Data on point defects in crystals that contain silicon: distance to the site's neighbours and change in volume per atom

The table lists the distance to the site's neighbours and change in volume per atom of 16 point defects in crystals that contain silicon, calculated with PET-OMat-S in UPET 0.3.1.

| crystal | crystal structure | defect | mean distance to neighbours (Å) | change in volume (%) |
|---|---|---|---|---|
| Si2GeC | P-4m2 | As-doped, cell of 32 atoms | 2.3579 | 0.1 |
| Si3N4 | I-43d | 6.25% O | 1.8268 | −0.2 |
| CoSi2 | fluorite | 12.5% Cd | 2.5156 | 7.8 |
| CrCo2Si | Heusler | Ga-doped, cell of 32 atoms | 2.4922 | 0.6 |
| Si3Ge5 | P3m1 | 5% P | 2.3968 | −0.8 |
| Ni4SiGe3 | Pm | 16.7% Al | 2.4495 | −0.5 |
| NbWSi3C5 | P3m1 | V-doped, cell of 40 atoms | 1.9717 | −1.2 |
| WSiC2 | P6_3mc | N-doped, cell of 32 atoms | 2.0081 | −0.6 |
| Si4GeSnN8 | Pm | 4.17% S | 2.2826 | 2.2 |
| HfSi2N4 | Pm | 12.5% Ga | 1.9272 | 1.8 |
| Co3PdSi4 | R3 | Al-doped, cell of 32 atoms | 2.6590 | 2.8 |
| Si2GeN4 | Pm | Sn-doped, cell of 28 atoms | 2.0012 | 4.2 |
| Ti2ZnCuSi4 | P-4m2 | 25% Ta | 2.7908 | 1.1 |
| MgSiN2 | P3m1 | C-doped, cell of 36 atoms | 1.7443 | 0.7 |
| SnSiO4 | Cmmm | Al-doped, +1.5% biaxial strain in the (001) plane, cell of 24 atoms | 1.9508 | 1.5 |
| Si6SnC | P-42m | 4.17% In | 2.5996 | 1.7 |

The distance to the site's neighbours and the change in volume per atom show no clear relation in this table. At 2.7908 Å, the distance to the site's neighbours of Ti2ZnCuSi4 with 25% Ta is the largest in the table. The smallest is that of C-doped MgSiN2, at 1.7443 Å.